### Mean nearest-neighbour distance and density of states near the Fermi level across crystals of two elements

So what we're looking at is mean nearest-neighbour distance and density of states near the Fermi level for 12 crystals of two elements, all calculated with r2SCAN in GPAW 26.7.0.

| crystal | structure | mean nearest-neighbour distance (Å) | DOS within 0.2 eV of the Fermi level (states/eV per atom) |
|---|---|---|---|
| InAg | WC type | 2.9613 | 0.274 |
| MgH2 | fluorite | 2.0463 | 0.056 |
| TaGe2 | P6_222 | 2.6596 | 0.342 |
| BiSb | P4/mmm | 3.1709 | 0.550 |
| NiSb | P6_3/mmc | 2.4948 | 0.684 |
| WMo2 | I4/mmm | 2.7368 | 0.531 |
| PdF3 | R-3c | 2.0174 | 0.574 |
| Si5Pb | P3m1 | 2.3983 | 0.090 |
| LiIr | WC type | 2.6489 | 0.604 |
| Ta3Mo5 | Pmmm | 2.7529 | 0.542 |
| CoCu2 | fluorite | 2.3945 | 0.397 |
| Mg3Sb | Cu3Au type | 3.1639 | 0.383 |

So here the mean nearest-neighbour distance doesn't follow the density of states near the Fermi level in any obvious way. The density of states near the Fermi level spans from 0.056 states/eV per atom for MgH2 up to 0.684 states/eV per atom for NiSb.